Data: surface energy and mean nearest-neighbour distance of 16 films with (010) faces, each value calculated in UPET 0.3.1 with PET-OMat-S+D3(BJ).

<table>
<tr><th>crystal</th><th>crystal structure</th><th>film</th><th>surface energy (J/m²)</th><th>mean nearest-neighbour distance (Å)</th></tr>
<tr><td>Si2GeN4(010)</td><td>P2_1/m</td><td>4.5 Å</td><td>2.838</td><td>1.703</td></tr>
<tr><td>Li2TiO3(010)</td><td>C2/c</td><td>4.3 Å</td><td>2.658</td><td>1.908</td></tr>
<tr><td>MgSiN2(010)</td><td>Pna2_1</td><td>12.9 Å</td><td>2.438</td><td>1.800</td></tr>
<tr><td>ScNbSi2(010)</td><td>Pmn2_1</td><td>13.9 Å</td><td>2.173</td><td>2.509</td></tr>
<tr><td>GaInN2(010)</td><td>Pmc2_1</td><td>11.8 Å</td><td>1.725</td><td>1.992</td></tr>
<tr><td>Sc4AlN5(010)</td><td>Immm</td><td>4.4 Å</td><td>1.518</td><td>2.111</td></tr>
<tr><td>Al2BAs3(010)</td><td>Imm2</td><td>5.7 Å</td><td>1.214</td><td>2.253</td></tr>
<tr><td>AlGaInP3(010)</td><td>Cm</td><td>8.0 Å</td><td>0.971</td><td>2.375</td></tr>
<tr><td>V2O5(010)</td><td>Pmmn</td><td>5.8 Å</td><td>0.843</td><td>1.727</td></tr>
<tr><td>GaIn4AsP4(010)</td><td>Cm</td><td>6.2 Å</td><td>0.817</td><td>2.485</td></tr>
<tr><td>Al3InSb2P2(010)</td><td>Cm</td><td>8.4 Å</td><td>0.788</td><td>2.447</td></tr>
<tr><td>GaIn2SbAs2(010)</td><td>Cm</td><td>6.4 Å</td><td>0.634</td><td>2.572</td></tr>
<tr><td>AlGa3S6(010)</td><td>Cm</td><td>3.7 Å</td><td>0.497</td><td>2.231</td></tr>
<tr><td>ZnCdSe2(010)</td><td>Pmc2_1</td><td>14.4 Å</td><td>0.457</td><td>2.503</td></tr>
<tr><td>LiAuTe4(010)</td><td>P2/c</td><td>4.4 Å</td><td>0.394</td><td>2.623</td></tr>
<tr><td>Zn2Hg3Te4Se(010)</td><td>Cm</td><td>4.5 Å</td><td>0.284</td><td>2.595</td></tr>
</table>

In the table, Si2GeN4(010) has the highest surface energy, at 2.838 J/m², and Zn2Hg3Te4Se(010) has the lowest surface energy, at 0.284 J/m². In most cases, a crystal whose mean nearest-neighbour distance is larger has a lower surface energy. Compare ScNbSi2(010) with AlGa3S6(010): the mean nearest-neighbour distance is 2.509 Å and 2.231 Å, so ScNbSi2(010) has the larger mean nearest-neighbour distance. The surface energy of ScNbSi2(010) (2.173 J/m²) is nevertheless higher than that of AlGa3S6(010) (0.497 J/m²).